Calculated volume per atom and Young's modulus of crystals that contain tungsten

This report covers 9 crystals that contain tungsten. Their volume per atom and Young's modulus were obtained from PBE calculations carried out in Quantum ESPRESSO and are given in the following table.

```
crystal           volume per atom (Å³)  Young's modulus (GPa)
WSn2 (P6_422)                   19.970                 166.73
WSe3 (ReO3 type)                30.136                  80.05
WO3 (P4/nmm)                    14.245                 225.09
Li2WGeO6 (R-3)                   9.813                 265.27
Rb2WCl6 (Fm-3m)                 29.455                  13.74
InW3 (Fm-3m)                    17.154                 141.40
WO3 (ReO3 type)                 13.950                 323.94
WO3 (Cmcm)                      14.382                 166.93
TaW (CsCl type)                 17.024                 203.86
```

Where the volume per atom is larger, the Young's modulus is usually lower. One departure from the trend concerns WSn2 and InW3. With a volume per atom of 19.970 Å³, WSn2 lies above InW3 at 17.154 Å³, but its Young's modulus, 166.73 GPa, is higher than that of InW3, 141.40 GPa. The 4 crystals that contain oxygen have a mean Young's modulus of 245.31 GPa, compared with 121.16 GPa for the others. The Young's modulus ranges from 13.74 GPa for Rb2WCl6 to 323.94 GPa for WO3 (ReO3 type).